Calculated density, formation energy, elastic constant C11 and shear modulus of crystals that contain aluminium

This table brings together the density, formation energy, elastic constant C11 and shear modulus of 9 crystals that contain aluminium. The numbers come from calculations with PBE in the unnamed code.

| crystal | structure | density (g/cm³) | formation energy (eV/atom) | C11 (GPa) | shear modulus (GPa) |
|---|---|---|---|---|---|
| AlRu | CsCl type | 7.85 | -0.65 | 315 | 106.2 |
| Ba4TaNbAl2O12 | I4/mmm | 6.75 | -2.91 | 320 | 102.3 |
| Ca2TaAlO6 | P4/mmm | 5.38 | -2.98 | 374 | 101.9 |
| TaNbAl2Pb4O12 | I4/mmm | 8.92 | -2.14 | 314 | 99.2 |
| Al3GaIn2N6 | P3m1 | 5.12 | -0.62 | 276 | 83.6 |
| V2Al | P4_2/mnm | 5.10 | -0.19 | 268 | 82.3 |
| LaAl2GaO6 | R3 | 5.55 | -2.69 | 313 | 79.9 |
| Lu3ScAl2Ga2O12 | R3 | 7.24 | -2.90 | 315 | 77.0 |
| Al2CoCu | Heusler | 5.89 | -0.37 | 185 | 63.3 |

The elastic constant C11 spans from 185 GPa for Al2CoCu up to 374 GPa for Ca2TaAlO6. There is a general tendency for a higher formation energy to come with a lower elastic constant C11, with some exceptions. An exception to this trend shows up with AlRu and LaAl2GaO6. Although AlRu has the higher formation energy of the two (-0.65 eV/atom against -2.69 eV/atom), its elastic constant C11 is higher, at 315 GPa against 313 GPa. For the 5 entries that contain oxygen, the mean elastic constant C11 comes to 327 GPa, while the remaining crystals average 261 GPa.